# Crystals of space group I-4 and their calculated Debye temperature, band gap and Young's modulus

For 11 crystals of space group I-4, the table gives the Debye temperature, band gap and Young's modulus as obtained from PBEsol calculations carried out with VASP.

| crystal | elastic Debye temperature (K) | band gap (eV) | Young's modulus (GPa) |
|---|---|---|---|
| BeSO4 | 526.67 | 7.00 | 74 |
| YV2InO8 | 455.55 | 1.99 | 134 |
| CaMo2PbO8 | 323.91 | 2.63 | 82 |
| GaCuSiSe4 | 265.16 | 1.43 | 65 |
| AlGaHgS4 | 264.76 | 1.79 | 58 |
| Al2CuAgTe4 | 217.27 | 1.06 | 56 |
| ZnCdSn2Sb4 | 196.68 | 0.00 | 53 |
| NaGa2AgSe4 | 180.59 | 0.89 | 33 |
| LiIn2CuTe4 | 175.07 | 0.64 | 39 |
| CaMgGaAgSe4 | 161.28 | 1.35 | 25 |
| HfSnS4 | 137.87 | 1.45 | 17 |

The highest Debye temperature in the table belongs to BeSO4 (526.67 K), the lowest to HfSnS4 (137.87 K). There is a general tendency in the table for the Young's modulus to be higher when the Debye temperature is higher. An exception is found in BeSO4 and YV2InO8, where the crystal with the higher Debye temperature, BeSO4 (526.67 K against 455.55 K), has the lower Young's modulus, 74 GPa against 134 GPa. The 3 crystals that contain oxygen have a mean Debye temperature of 435.38 K, compared with 199.84 K for the rest.